## Crystals of space group I-42m and their calculated mean nearest-neighbour distance and degree of spin polarisation near the Fermi level

The table summarizes the mean nearest-neighbour distance and degree of spin polarisation near the Fermi level computed for 12 crystals of space group I-42m, using the PBEsol method as implemented in VASP. Unlike the other quantities, the mean atomic mass is fixed by the chemical formula and requires no calculation.

| crystal | mean nearest-neighbour distance (Å) | mean atomic mass (u) | degree of spin polarisation (%) |
|---|---|---|---|
| FeCu2SnSe4 | 2.40 | 77 | 44.62 |
| MnAu2GeS4 | 2.33 | 81 | 21.42 |
| MnCu2SnSe4 | 2.43 | 77 | 9.48 |
| CoCu2GeS4 | 2.23 | 48 | 47.71 |
| Cu3BiO4 | 2.03 | 58 | 32.63 |
| MnCu2PtS4 | 2.19 | 63 | 16.63 |
| CoCu2GeTe4 | 2.49 | 96 | 25.72 |
| LaYFe2O6 | 2.02 | 44 | 66.30 |
| FeCu2SnS4 | 2.28 | 54 | 51.12 |
| FeAg2GeTe4 | 2.71 | 107 | 32.61 |
| MnCu2PbS4 | 2.30 | 65 | 73.34 |
| Cu2SiO4 | 1.73 | 31 | 1.41 |

No clear relation between degree of spin polarisation near the Fermi level and mean atomic mass is apparent in this set. The upper end of the degree of spin polarisation near the Fermi level range is occupied by MnCu2PbS4 (73.34 %) and the lower end by Cu2SiO4 (1.41 %).